Extinction coefficient at 193 nm, extinction coefficient at 589 nm and reflectance at 589 nm computed for a set of crystals that contain copper

Below are the calculated extinction coefficient at 193 nm, extinction coefficient at 589 nm and reflectance at 589 nm of 12 crystals that contain copper. The calculations used r2SCAN (shifted to the HSE06 gap) as implemented in VASP.

\begin{tabular}{lrrrr}
\hline
crystal & structure & extinction coefficient at 193 nm & extinction coefficient at 589 nm & reflectance at 589 nm (\%) \\
\hline
CdCu2GeSe4 & I-42m & 1.7 & 0.917 & 33.4 \\
CuSeCN & P6\_3mc & 1.2 & 0.000 & 13.9 \\
In4Cu4SeS7 & Imm2 & 1.5 & 0.299 & 23.4 \\
AlCuS2 & I-42d & 1.1 & 0.000 & 17.7 \\
CuTeCN & P6\_3mc & 1.2 & 0.000 & 15.7 \\
CuAsN2 & I-42d & 1.0 & 0.319 & 24.3 \\
Cu2GeS3 & Cc & 1.6 & 0.912 & 32.6 \\
ZnCu2GeS4 & I-42m & 1.4 & 0.176 & 24.7 \\
CuInS2 & P-4m2 & 1.5 & 0.264 & 22.6 \\
CuCSN & P6\_3mc & 1.2 & 0.000 & 14.3 \\
In4Cu4Se5S3 & Imm2 & 1.8 & 0.446 & 26.4 \\
GaInCu2S4 & I-42m & 1.6 & 0.243 & 22.4 \\
\hline
\end{tabular}

- On the whole, extinction coefficient at 589 nm and reflectance at 589 nm rise together in this table: where the extinction coefficient at 589 nm is higher, the reflectance at 589 nm is mostly higher too.
- The tendency does not hold for In4Cu4SeS7 and ZnCu2GeS4. Although the extinction coefficient at 589 nm of In4Cu4SeS7 is higher (0.299 compared with 0.176), its reflectance at 589 nm of 23.4 % is lower than the 24.7 % of ZnCu2GeS4.
- The highest reflectance at 589 nm in the table belongs to CdCu2GeSe4 (33.4 %), the lowest to CuSeCN (13.9 %).